The table below gives mean nearest-neighbour distance, elastic constant C44 and Poisson's ratio for 11 crystals of the CsCl type that contain cobalt, calculated with PET-OMat-S using UPET.

```
crystal,mean nearest-neighbour distance (Å),C44 (GPa),Poisson's ratio
AlCo,2.47,140.23,0.258
ScCo,2.70,55.64,0.296
FeCo,2.46,122.49,0.308
HfCo,2.73,57.47,0.313
TiCo,2.58,66.10,0.314
InCo,2.71,72.58,0.334
ZnCo,2.49,123.91,0.337
GaCo,2.50,100.93,0.347
NbCo,2.68,57.66,0.383
TaCo,2.66,69.33,0.383
CoSn,2.73,16.77,0.429
```

The mean nearest-neighbour distance and the elastic constant C44 mostly move in opposite directions: a larger mean nearest-neighbour distance usually comes with a lower elastic constant C44. InCo and TiCo go against this tendency. InCo has the larger mean nearest-neighbour distance of the two (2.71 Å against 2.58 Å), yet its elastic constant C44 (72.58 GPa) is higher than that of TiCo (66.10 GPa). Moving one element down a group of the periodic table while keeping the rest fixed gives AlCo 2.47 Å, GaCo 2.50 Å, InCo 2.71 Å. The mean nearest-neighbour distance grows at every step.